Density and effective electron mass of crystals of three elements

Listed: 6 crystals of three elements, with their density and effective electron mass from PBE calculations in CP2K 2026.2.

<table>
<tr><th>crystal</th><th>structure</th><th>density (g/cm³)</th><th>electron mass (mₑ)</th></tr>
<tr><td>Si2SnO6</td><td>C2</td><td>3.4</td><td>0.595</td></tr>
<tr><td>B4AsN3</td><td>P-43m</td><td>4.2</td><td>0.349</td></tr>
<tr><td>Ti3Sn3N8</td><td>P-6</td><td>4.6</td><td>0.469</td></tr>
<tr><td>ScSbO4</td><td>Cmmm</td><td>5.1</td><td>0.306</td></tr>
<tr><td>Al2GaN3</td><td>Immm</td><td>5.2</td><td>0.366</td></tr>
<tr><td>ScIn3O6</td><td>R3</td><td>6.2</td><td>0.255</td></tr>
</table>

Crystals with a larger effective electron mass mostly have a lower density. An exception: the effective electron mass of Ti3Sn3N8 is larger than that of B4AsN3 (0.469 mₑ against 0.349 mₑ), but its density is higher (4.6 g/cm³ against 4.2 g/cm³). Of all entries, ScIn3O6 has the highest density and Si2SnO6 the lowest: 6.2 g/cm³ and 3.4 g/cm³.